Volume per atom, band gap, maximum zone-centre phonon frequency without LO shift and density of crystals of space group P6_3mc

Here we look at 6 crystals of space group P6_3mc. Their volume per atom, band gap, maximum zone-centre phonon frequency without LO shift and density were calculated with rVV10, using the unnamed code, and are given in the table.

| crystal | volume per atom (Å³) | band gap (eV) | max. phonon at Γ, no LO shift (cm⁻¹) | density (g/cm³) |
|---|---|---|---|---|
| VS2 | 17.9 | 0.00 | 413.22 | 3.57 |
| MoS2 | 18.3 | 0.00 | 382.60 | 4.84 |
| WS2 | 18.5 | 0.00 | 364.84 | 7.42 |
| PtS2 | 19.8 | 0.66 | 321.76 | 7.24 |
| ZrS2 | 23.4 | 0.92 | 331.83 | 3.68 |
| SnS2 | 23.7 | 0.84 | 329.67 | 4.28 |

Of all the crystals in the table, VS2 has the highest maximum zone-centre phonon frequency without LO shift (413.22 cm⁻¹) and PtS2 the lowest (321.76 cm⁻¹). When we compare the volume per atom with the maximum zone-centre phonon frequency without LO shift, we see that a larger volume per atom usually comes with a lower maximum zone-centre phonon frequency without LO shift. ZrS2 and PtS2 depart from this pattern. The volume per atom is larger for ZrS2 (23.4 Å³) than for PtS2 (19.8 Å³), yet the maximum zone-centre phonon frequency without LO shift of ZrS2, at 331.83 cm⁻¹, is higher than the 321.76 cm⁻¹ found for PtS2.